**Crystals of space group R3m that contain sulfur: mean nearest-neighbour distance and elastic constant C33**

For 11 crystals of space group R3m that contain sulfur, the mean nearest-neighbour distance and elastic constant C33 given below were calculated with SevenNet-0 using SevenNet 0.13.0.

| crystal | mean nearest-neighbour distance (Å) | C33 (GPa) |
|---|---|---|
| Zn2SeS | 2.3923 | 114.06 |
| Na2Li2SeS | 2.7156 | 40.39 |
| MnZnS2 | 2.3711 | 105.75 |
| GeSn3TeS7 | 2.5449 | 72.33 |
| Mg4CdS5 | 2.4753 | 91.98 |
| KNbS3 | 2.5135 | 64.38 |
| Al3GaCd4As4S4 | 2.4156 | 110.36 |
| MgZn4S5 | 2.3665 | 116.44 |
| ZrSn3TeS7 | 2.6148 | 52.99 |
| BaPbSeS | 3.1313 | 57.32 |
| Cd2SeS | 2.6027 | 73.77 |

Crystals with a larger mean nearest-neighbour distance generally have a lower elastic constant C33. The tendency does not hold for Cd2SeS and KNbS3: the mean nearest-neighbour distance of Cd2SeS is larger (2.6027 Å against 2.5135 Å), while its elastic constant C33 is higher (73.77 GPa against 64.38 GPa). Of the crystals listed, MgZn4S5 has the highest elastic constant C33 (116.44 GPa) and Na2Li2SeS the lowest elastic constant C33 (40.39 GPa).